The table collects calculated band gap and surface energy for 9 films that contain arsenic. The method was r2SCAN+D3(BJ), and the unnamed program.

```
crystal            crystal structure    film  band gap (eV)  surface energy (J/m²)
Al2InAsN2(11-20)                P3m1   5.2 Å          0.432                  1.057
BaCu2As2(100)                 I4/mmm   6.3 Å          0.000                  1.071
GaInAsP(11-20)                   R3m  12.4 Å          1.380                  0.840
AlInBiAs(11-20)                  R3m  20.1 Å          0.453                  0.615
In5AsP3N(010)                   Imm2   8.2 Å          0.590                  0.815
Zn2GeSnAs4(100)                  I-4  14.4 Å          0.574                  1.049
Nb2As3P(010)                      Cm  10.0 Å          0.000                  2.044
In6SbAs2P3(10-10)               P31m  19.5 Å          0.897                  0.649
AlGaInAs3(010)                  Imm2   6.2 Å          0.502                  0.882
```

As a rule, though not always, the crystals whose band gap is larger are those whose surface energy is lower. Not every pair fits, however. For GaInAsP(11-20) and AlInBiAs(11-20) the band gap is 1.380 eV and 0.453 eV, and the surface energy is 0.840 J/m² and 0.615 J/m², so the larger band gap here goes with the higher surface energy. Averaged over the 6 crystals that contain indium, the band gap is 0.709 eV. Over the remaining crystals it is 0.191 eV.